**Table of band gaps for crystals that contain oxygen**

The calculations used r2SCAN as implemented in GPAW. They were carried out for 11 crystals that contain oxygen. The table gives the resulting band gaps. The geometries come from a prior relaxation with PBEsol. The mean atomic mass was taken from the formula. The calculations do not affect it.

| crystal | band gap (eV) | mean atomic mass (u) |
|---|---|---|
| KPH2SO3 (Cm) | 5.340 | 19.0 |
| LaYO3 (P3m1) | 4.521 | 55.2 |
| ZnSO4 (F-43m) | 5.286 | 26.9 |
| Li4Ti2SiGeO10 (P-4m2) | 3.991 | 21.3 |
| YScO3 (P3m1) | 4.168 | 36.4 |
| SrTiO3 (I4/mcm) | 2.399 | 36.7 |
| Ti2SnPb3O9 (Cmmm) | 2.700 | 65.3 |
| TiGe2O6 (C2/c) | 3.678 | 32.1 |
| KBaHfNbO6 (F-43m) | 2.921 | 54.4 |
| LiH2BrO (Cmcm) | 5.326 | 21.0 |
| SnO2 (P6_222) | 2.621 | 50.2 |

The band gap and the mean atomic mass tend to move in opposite directions. This holds for most entries. LaYO3 does not fit this pattern when set beside SrTiO3. Its band gap is larger, 4.521 eV against 2.399 eV. Its mean atomic mass is higher, 55.2 u against 36.7 u. The mean band gap is 3.192 eV for the 4 crystals that contain titanium. For the rest it is 4.312 eV. KPH2SO3 has the largest band gap of the table, 5.340 eV. SrTiO3 has the smallest, 2.399 eV.